Calculated maximum shift of a host atom, outward shift of the neighbours and gap between filled and empty levels of sulfur vacancies

Below are 11 sulfur vacancies. For each one the maximum shift of a host atom, outward shift of the neighbours and gap between filled and empty levels were calculated with PBE+D3(BJ), using VASP.

```
crystal      crystal structure                                              defect  max. shift of a host atom (Å)  mean outward shift of neighbours (Å)  gap between filled and empty levels (eV)
W2Mo2SeS7                   Pm           S vacancy (site 3 of 7), cell of 23 atoms                          0.054                                   0.0                                     0.095
Mo4Se3S5                  P3m1           S vacancy (site 5 of 5), cell of 35 atoms                          0.083                                   0.0                                     0.000
W3MoS8                    Pmm2           S vacancy (site 1 of 4), cell of 23 atoms                          0.051                                   0.0                                     0.432
WMoSeS3                   P3m1           S vacancy (site 2 of 3), cell of 23 atoms                          0.036                                   0.0                                     0.203
WMo3Se2S6                 Pmm2  S vacancy (next to 1 Mo and 2 W), cell of 23 atoms                          0.051                                   0.0                                     0.269
Hf2Sn2Se5S3                 Pm           S vacancy (site 2 of 3), cell of 23 atoms                          0.487                                   0.1                                     0.000
Ga2In2Se3S                P3m1                         S vacancy, cell of 31 atoms                          0.078                                  -0.1                                     0.192
Mo4Te3S5                    Cm           S vacancy (site 5 of 5), cell of 23 atoms                          0.099                                   0.0                                     0.092
Mo2SeS3                  P-3m1           S vacancy (site 3 of 3), cell of 35 atoms                          0.077                                   0.0                                     0.200
WMo2S6                      Cm           S vacancy (site 4 of 6), cell of 26 atoms                          0.073                                   0.0                                     0.410
W2Mo2Se5S3                P3m1           S vacancy (site 3 of 3), cell of 35 atoms                          0.090                                   0.0                                     0.032
```

As a rule, the gap between filled and empty levels is smaller in the crystals whose maximum shift of a host atom is larger. The rule is not strict. The trend has exceptions. One is the S vacancy in Mo4Te3S5. Its maximum shift of a host atom is 0.099 Å, above the 0.083 Å of the S vacancy in Mo4Se3S5. But its gap between filled and empty levels, 0.092 eV, is larger than the 0.000 eV of the S vacancy in Mo4Se3S5.

Another exception is the S vacancy in Mo2SeS3 compared with the S vacancy in W2Mo2SeS7. Its maximum shift of a host atom is larger: 0.077 Å, while the S vacancy in W2Mo2SeS7 has 0.054 Å. Still, its gap between filled and empty levels of 0.200 eV is larger than the 0.095 eV of the S vacancy in W2Mo2SeS7. The S vacancy in Hf2Sn2Se5S3 has the largest maximum shift of a host atom in the table, 0.487 Å. The smallest maximum shift of a host atom belongs to the S vacancy in WMoSeS3, with 0.036 Å.